**Computed effective hole mass and band gap of crystals that contain arsenic**

Calculations with PBEsol+D3, run in SIESTA, gave the effective hole mass and band gap of 6 crystals that contain arsenic, which are listed in the table. All structures used here had first been relaxed with PBE. The mean atomic mass was taken from the chemical formula and was not calculated.

```
crystal	structure	mean atomic mass (u)	hole mass (mₑ)	band gap (eV)
Al3Ga2As2P3	R3m	46.3	0.232	1.179
Al2In4As5P	P1	76.6	0.082	0.404
Al5InAs5P	Cm	54.6	0.227	1.428
AlGa2AsP2	P3m1	50.5	0.179	1.138
AlIn2As2P	P3m1	72.9	0.087	0.394
Al6As5P	Cm	47.3	0.239	1.404
```

The mean atomic mass and the effective hole mass mostly ran in opposite directions: crystals with a higher mean atomic mass generally showed a smaller effective hole mass. The tendency did not hold for Al5InAs5P and AlGa2AsP2. Although the mean atomic mass of Al5InAs5P was higher (54.6 u, compared with 50.5 u), its effective hole mass came out larger (0.227 mₑ, compared with 0.179 mₑ). In this set, the effective hole mass was largest for Al6As5P, with 0.239 mₑ, and smallest for Al2In4As5P, with 0.082 mₑ. Among the crystals in the table, 3 contain indium. Their mean effective hole mass came to 0.132 mₑ, while the remaining crystals averaged 0.217 mₑ.